Maximum gap near the Fermi level and maximum atomic spin moment of point defects in crystals that contain strontium

The table lists maximum gap near the Fermi level and maximum atomic spin moment for 7 point defects in crystals that contain strontium, all calculated with PBE in CP2K. The crystal structures were relaxed beforehand with another method, r2SCAN.

```
crystal	crystal structure	defect	max. gap near the Fermi level (eV)	max. spin moment of an atom (μB)
SrCaO2	R-3m	P-doped, cell of 28 atoms	2.0	0.778
SrSnB2O6	R-3	Bi-doped, cell of 40 atoms	2.6	0.296
SrCl2	fluorite	Ag-doped, cell of 24 atoms	4.0	0.204
BaSr2Ti3O9	P-3m1	Ti vacancy (site 1 of 2), cell of 29 atoms	1.3	0.679
SrHfFe2O6	R3	Sr vacancy, cell of 39 atoms	0.5	4.335
BaSrHf2O6	Cmmm	25% Fe	0.9	3.868
Sr2ZnMoO6	I4/m	Sr vacancy, cell of 29 atoms	2.3	0.000
```

In most cases, the maximum gap near the Fermi level is smaller where the maximum atomic spin moment is larger. P-doped SrCaO2 runs against this: its maximum atomic spin moment is larger than that of the Ti vacancy in BaSr2Ti3O9 (0.778 μB against 0.679 μB), yet its maximum gap near the Fermi level, 2.0 eV, is larger than the 1.3 eV of the Ti vacancy in BaSr2Ti3O9. The maximum gap near the Fermi level is largest for Ag-doped SrCl2 (4.0 eV) and smallest for the Sr vacancy in SrHfFe2O6 (0.5 eV).